### Minimum direct gap and ionisation energy of films that contain tin: calculated values

This table contains 11 films that contain tin. Their minimum direct gap and ionisation energy were computed in VASP 6.6.1 with PBEsol.

```
crystal,crystal structure,film,minimum direct gap (eV),ionisation energy (eV)
Si4GeSn(010),Imm2,"18.0 Å, H-capped",0.295,4.113
Sn2TeS(010),Cm,6.4 Å,0.300,4.299
SnPbSeS(11-20),R3m,8.4 Å,1.006,4.488
GeSn(10-10),wurtzite,"7.5 Å, H-capped",0.799,4.495
SnPb4Se5(010),R-3m,4.3 Å,1.371,4.660
HfPtSn2Te8(110),–,"11 Å, Hf at the surface",0.336,4.905
ZnSnAs2(110),I-42d,4.1 Å,1.218,5.128
MgSn2Br6(10-10),P-31m,18.5 Å,2.018,5.853
Cs2SnBr6(111),Fm-3m,12.5 Å,1.533,6.263
TiSnO4(100),Pmn2_1,6.2 Å,1.665,6.785
SnO2(010),Pbca,4.8 Å,2.406,8.264
```

Where the ionisation energy is higher, the minimum direct gap is mostly larger too. This tendency is not followed by HfPtSn2Te8(110) and SnPbSeS(11-20). Although HfPtSn2Te8(110) has the higher ionisation energy (4.905 eV, compared with 4.488 eV for SnPbSeS(11-20)), its minimum direct gap of 0.336 eV is smaller than the 1.006 eV of SnPbSeS(11-20). The minimum direct gap ranges from 0.295 eV for Si4GeSn(010) to 2.406 eV for SnO2(010).